In this section we compare 6 crystals of space group Pna2_1. With HSE06 in the unnamed plane-wave code, we calculate their lattice parameter c and minimum direct gap, which the table lists.

\begin{tabular}{lrr}
\hline
crystal & c (Å) & minimum direct gap (eV) \\
\hline
ZnHgSe2 & 6.872 & 1.010 \\
CdHgS2 & 6.808 & 1.290 \\
CdGeN2 & 5.416 & 2.297 \\
CdSiN2 & 5.242 & 3.378 \\
CdP2 & 5.208 & 2.430 \\
ZnP2 & 5.023 & 2.562 \\
\hline
\end{tabular}

Crystals with a larger minimum direct gap tend to have a smaller lattice parameter c. CdSiN2 does not follow this trend. Its minimum direct gap is larger than that of CdP2 (3.378 eV against 2.430 eV), but its lattice parameter c is larger (5.242 Å against 5.208 Å). The lattice parameter c ranges from 5.023 Å for ZnP2 up to 6.872 Å for ZnHgSe2.